For 11 point defects in crystals that contain nitrogen, the defect formation energy, outward shift of the neighbours and maximum shift of a host atom given here were calculated with SevenNet-l3i5, using SevenNet.

| crystal | crystal structure | defect | defect formation energy (eV) | mean outward shift of neighbours (Å) | max. shift of a host atom (Å) |
|---|---|---|---|---|---|
| Si3GeSn2N8 | Imm2 | Si-on-Sn antisite, cell of 28 atoms | -2.979 | -0.2 | 0.183 |
| AlGa3In4N8 | P-4 | Al-on-In antisite (site 1 of 3), cell of 32 atoms | -2.689 | -0.2 | 0.221 |
| W2MoN3 | R32 | W vacancy, cell of 23 atoms | -0.570 | 0.0 | 0.152 |
| HfTi3N4 | Pm-3m | Ti-on-Hf antisite, cell of 32 atoms | -0.178 | 0.0 | 0.032 |
| GaIn3N4 | P3m1 | N vacancy (site 2 of 4), cell of 31 atoms | 1.756 | -0.1 | 0.139 |
| Sc2AlInN4 | Cm | Al-on-Sc antisite (site 1 of 2), cell of 32 atoms | 1.923 | -0.1 | 0.307 |
| HfTi2N3 | P2/m | N vacancy (site 3 of 4), cell of 23 atoms | 3.095 | 0.1 | 0.095 |
| CaCN2 | R-3m | C-on-N antisite, cell of 32 atoms | 3.367 | 0.1 | 0.153 |
| Si5GeN8 | I-4 | N vacancy (next to 1 Ge and 2 Si), cell of 27 atoms | 3.547 | -0.1 | 0.366 |
| HfBrN | – | N vacancy, sheet, cell of 23 atoms | 4.354 | 0.0 | 0.061 |
| Al2Ga3N5 | R3m | Al vacancy (site 2 of 2), cell of 39 atoms | 8.789 | 0.2 | 0.271 |

In general, the outward shift of the neighbours tends to be larger where the defect formation energy is higher, though not in every case. The Al-on-Sc antisite in Sc2AlInN4 goes against this trend. Its defect formation energy is higher than that of the W vacancy in W2MoN3, 1.923 eV against -0.570 eV. Yet its outward shift of the neighbours is smaller, -0.1 Å against 0.0 Å. The defect formation energy is highest for the Al vacancy in Al2Ga3N5 and lowest for the Si-on-Sn antisite in Si3GeSn2N8, with values of 8.789 eV and -2.979 eV.

These are neutral defects, and the energies assume that atoms are exchanged with the pure elements.